## Results for crystals of the WC type: Fermi velocity and density of states near the Fermi level

The table lists Fermi velocity and density of states near the Fermi level for 7 crystals of the WC type, calculated with vdW-DF-cx in SIESTA. The calculations start from structures that had previously been relaxed with PBEsol. The mean atomic mass in the table comes from the formula of each crystal rather than from the calculations.

```
crystal,mean Fermi velocity (×10⁵ m/s),mean atomic mass (u),DOS within 0.2 eV of the Fermi level (states/eV per atom)
InAg,11.5,111.3,0.278
AlCu,8.6,45.3,0.229
HfGa,4.0,124.1,1.048
HfAl,3.8,102.7,1.055
ZrHf,3.3,134.9,0.893
CoRh,3.2,80.9,1.358
HfV,2.4,114.7,1.389
```

Of all the entries, InAg reaches the highest Fermi velocity and HfV the lowest, with 11.5 ×10⁵ m/s and 2.4 ×10⁵ m/s respectively. As a rule, though not without exceptions, the density of states near the Fermi level is lower for crystals whose Fermi velocity is higher. The comparison of InAg with AlCu runs against the tendency: the Fermi velocity of InAg is higher (11.5 ×10⁵ m/s against 8.6 ×10⁵ m/s), whereas its density of states near the Fermi level is higher (0.278 states/eV per atom against 0.229 states/eV per atom).